This table lists the distance to the site's neighbours, change in volume per atom and substitution energy of 9 point defects in crystals that contain tantalum, which I calculated with PET-MAD-S 1.6 in UPET.

| crystal | crystal structure | defect | mean distance to neighbours (Å) | change in volume (%) | substitution energy (eV) |
|---|---|---|---|---|---|
| TaB2 | P6/mmm | Pb-doped, cell of 24 atoms | 2.5507 | 4.867 | 7.200 |
| TaWMoN3 | P3m1 | Bi-doped, cell of 24 atoms | 2.4680 | 4.417 | 6.207 |
| HfTi2TaSi8 | Pm | Pb-doped, cell of 24 atoms | 2.8758 | 6.128 | 6.053 |
| TaNbC2 | Pmma | W-doped, cell of 32 atoms | 2.1916 | -0.679 | 1.115 |
| Ta2NbWMo2 | Cmm2 | Sn-doped, cell of 24 atoms | 2.8338 | 0.540 | 0.660 |
| TaNbAsP | Imm2 | Si-doped, cell of 36 atoms | 2.5890 | -0.216 | 0.627 |
| TiTa2NbC4 | R3m | Hf-doped, cell of 32 atoms | 2.2552 | 1.227 | -0.060 |
| TiTaAlC | P-3m1 | Ga-doped, cell of 32 atoms | 2.9583 | -0.282 | -0.095 |
| ZrTa2WC4 | Cmmm | Nb-doped, cell of 32 atoms | 2.2371 | 0.557 | -1.673 |

The distance to the site's neighbours ranges from 2.1916 Å for W-doped TaNbC2 up to 2.9583 Å for Ga-doped TiTaAlC. Knowing the distance to the site's neighbours of a crystal in this table tells little about its change in volume per atom. I split the table into the 4 crystals that contain carbon and the others. The mean distance to the site's neighbours is 2.4105 Å for the first group and 2.6635 Å for the second.